Point defects in crystals that contain oxygen: calculated outward shift of the neighbours and maximum shift of a host atom

Using UPET with PET-OMat-S, I obtained outward shift of the neighbours and maximum shift of a host atom for 12 point defects in crystals that contain oxygen. These are listed in the table.

| crystal | crystal structure | defect | mean outward shift of neighbours (Å) | max. shift of a host atom (Å) |
|---|---|---|---|---|
| GaInCdO4 | Imma | Cd-on-In antisite, cell of 28 atoms | 0.088 | 0.116 |
| LaAlO3 | I4/mcm | La-on-Al antisite, cell of 40 atoms | 0.266 | 0.368 |
| SrTaO3 | cubic perovskite | Sr-on-Ta antisite, cell of 40 atoms | 0.154 | 0.154 |
| Ba2MgWO6 | Fm-3m | Ba vacancy, cell of 29 atoms | 0.038 | 0.084 |
| SiO2 | P3_121 | O vacancy, cell of 26 atoms | -0.325 | 0.665 |
| CoPtO2 | R-3m | O vacancy, cell of 27 atoms | -0.083 | 0.202 |
| Al2SiO5 | P-1 | Al vacancy (site 3 of 4), cell of 31 atoms | 0.157 | 0.210 |
| Mn2In2O7 | Fd-3m | Mn-on-In antisite, cell of 44 atoms | -0.133 | 0.134 |
| MgMnO2 | C2/m | Mn vacancy, cell of 31 atoms | 0.150 | 0.284 |
| Zn2CdO3 | Cm | Zn-on-Cd antisite (site 2 of 2), cell of 36 atoms | -0.181 | 0.190 |
| SrCaTi2O6 | I-42m | Ti vacancy, cell of 39 atoms | 0.093 | 0.250 |
| MgZnO2 | Pmn2_1 | Zn vacancy, +0.8% biaxial strain in the (001) plane, cell of 31 atoms | 0.210 | 0.242 |

The largest value of maximum shift of a host atom in this set, 0.665 Å, is that of the O vacancy in SiO2. The smallest, 0.084 Å, is that of the Ba vacancy in Ba2MgWO6. Comparing the maximum shift of a host atom with the outward shift of the neighbours, I find no consistent pattern.